Table of outward shift of the neighbours, maximum shift of a host atom and defect formation energy, point defects in crystals that contain tungsten

We calculated outward shift of the neighbours, maximum shift of a host atom and defect formation energy for 10 point defects in crystals that contain tungsten. The runs used rev-vdW-DF2 in VASP. Results are in the table.

```
crystal	crystal structure	defect	mean outward shift of neighbours (Å)	max. shift of a host atom (Å)	defect formation energy (eV)
WMoTeSe3	P3m1	Se-on-W antisite, cell of 24 atoms	0.20	0.367	3.5
NbWTe4	P-6m2	Nb-on-Te antisite (next to 3 Nb), cell of 24 atoms	-0.15	0.237	2.7
W4Se7S	P3m1	S-on-W antisite (site 1 of 4), cell of 36 atoms	0.08	0.160	4.6
W3MoTe2Se6	P-6m2	W-on-Se antisite (site 1 of 3), cell of 36 atoms	-0.13	0.134	5.6
WMo3Te8	P-6m2	Mo vacancy (site 2 of 2), cell of 35 atoms	-0.07	0.078	3.4
Nb2W2Te3Se5	P3m1	Nb-on-W antisite (site 2 of 2), cell of 36 atoms	0.04	0.056	-1.0
TiWTe2Se2	P3m1	W-on-Ti antisite, cell of 24 atoms	-0.01	0.052	2.0
TaWSe2S2	P3m1	W-on-Ta antisite, cell of 24 atoms	-0.03	0.050	0.7
WMoTe2Se2	P3m1	Se-on-Te antisite (next to 3 Mo), cell of 24 atoms	-0.04	0.037	-0.7
NbWSe2S2	P-6m2	Nb-on-W antisite, cell of 24 atoms	0.03	0.034	-1.1
```

The outward shift of the neighbours ranges from -0.15 Å for the Nb-on-Te antisite in NbWTe4 to 0.20 Å for the Se-on-W antisite in WMoTeSe3. The outward shift of the neighbours does not follow the defect formation energy in any clear way in this set.